The table lists the transverse speed of sound and shear modulus of 15 crystals that contain mercury, calculated with MACE-MPA-0 in MACE. The mean atomic mass does not come from the calculations. It follows from the formula.

| crystal | mean atomic mass (u) | transverse speed of sound (km/s) | shear modulus (GPa) |
|---|---|---|---|
| Na2HgSiO4 (C222_1) | 42.33 | 2.07 | 19.9 |
| Zn2HgO3 (R-3m) | 63.22 | 1.95 | 31.5 |
| Zn2HgO3 (P3m1) | 63.22 | 1.86 | 25.7 |
| LiMg2Hg (Heusler) | 64.03 | 1.84 | 18.5 |
| Lu2HgS4 (spinel) | 96.97 | 1.79 | 20.6 |
| MgCd2HgS4 (P1) | 72.24 | 1.78 | 14.8 |
| Mg4ZnHg3Te6Se2 (Cm) | 105.49 | 1.64 | 14.2 |
| MgCd2HgSe4 (Pmm2) | 95.70 | 1.61 | 13.9 |
| TaHg3 (Cu3Au type) | 195.68 | 1.55 | 38.4 |
| Cd2Hg2SeS3 (R3m) | 100.14 | 1.55 | 14.3 |
| Zn2Hg3Te5 (Imm2) | 137.05 | 1.54 | 16.0 |
| LuHg (CsCl type) | 187.78 | 1.52 | 29.9 |
| Zn2Hg2PbS5 (Imm2) | 89.94 | 1.42 | 12.0 |
| HgO (wurtzite) | 108.29 | 0.85 | 7.0 |
| HgO (zinc blende) | 108.29 | 0.74 | 5.2 |

The transverse speed of sound ranges from 0.74 km/s for HgO (zinc blende) to 2.07 km/s for Na2HgSiO4. In most pairs of crystals, the one with the higher mean atomic mass has the lower transverse speed of sound. Compare Mg4ZnHg3Te6Se2 with Zn2Hg2PbS5: Mg4ZnHg3Te6Se2 has the higher mean atomic mass (105.49 u versus 89.94 u) but the higher transverse speed of sound (1.64 km/s versus 1.42 km/s).